Calculated elastic constant C13, elastic constant C12 and volume per atom of crystals of space group P-6m2

This table covers 13 crystals of space group P-6m2. Their elastic constant C13, elastic constant C12 and volume per atom were calculated with MACE-MPA-0+D3(BJ) using MACE. As with all calculations of this kind, the results do not show whether each crystal can be made, and some exist only on paper.

```
crystal     C13 (GPa)  C12 (GPa)  volume per atom (Å³)
Al2GaInO6        84.0     264.83                11.028
MgSc2SnO6        95.6     179.56                12.077
Lu2ScAlO6       126.0     136.85                12.082
Ga2InCuO4        66.4      97.58                12.134
ScAlAg2O4        78.4      84.37                12.530
Hf2SO           104.2      63.67                13.918
Y4As2O3          71.1      78.06                19.014
Ga2SeS           14.3      33.04                23.525
Al2GaInSe6       34.2      93.20                24.084
In2SeS           11.5      28.60                28.744
GaInTeSe         13.7      20.71                29.637
InSe              9.4      25.80                30.191
AlInTe2          12.9      23.14                32.833
```

A higher elastic constant C12 goes, on the whole, with a smaller volume per atom. Al2GaInSe6 runs against this tendency: its elastic constant C12 of 93.20 GPa is higher than that of Hf2SO (63.67 GPa), yet its volume per atom, 24.084 Å³, is larger than the 13.918 Å³ of Hf2SO.